### Point defects in crystals that contain yttrium, calculated outward shift of the neighbours and defect formation energy

For 11 point defects in crystals that contain yttrium, the outward shift of the neighbours and defect formation energy were computed at the r2SCAN level in the unnamed plane-wave code and are listed here.

```
crystal,crystal structure,defect,mean outward shift of neighbours (Å),defect formation energy (eV)
LaYNb2O8,C2,"O vacancy (site 3 of 4), cell of 23 atoms",-0.11,6.3
YNbBe2Si2,P-3m1,"Be-on-Si antisite, cell of 24 atoms",-0.06,1.1
Y4Sn3,I-43d,"Y vacancy, cell of 27 atoms",-0.06,3.2
YIn3N4,Pm-3m,"In-on-Y antisite, cell of 32 atoms",-0.04,3.6
YScTa2O8,P2,"O vacancy (next to 1 Sc, 1 Ta and 1 Y), cell of 23 atoms",-0.03,7.2
LaY,R3m,"La vacancy (site 1 of 3), cell of 23 atoms",-0.02,1.8
YInN2,P4/mmm,"Y-on-In antisite, cell of 32 atoms",0.01,-4.4
YCu,CsCl type,"Cu-on-Y antisite, cell of 32 atoms",0.07,2.2
YMgAg,P-62m,"Mg-on-Ag antisite, cell of 27 atoms",0.10,0.2
YPt2Si2,P4/nmm,"Pt-on-Si antisite (5-fold site), cell of 30 atoms",0.18,1.6
YSc2InN4,I-4m2,"Sc vacancy (site 1 of 2), −0.75% biaxial strain in the (001) plane, cell of 39 atoms",0.21,9.3
```

At the top of the range for defect formation energy was the Sc vacancy in YSc2InN4 with 9.3 eV. At the bottom was the Y-on-In antisite in YInN2 with -4.4 eV. Sorting the crystals by defect formation energy did not bring the outward shift of the neighbours into any clear order.

All defects were treated as neutral. Their energies refer to atoms exchanged with the pure elements.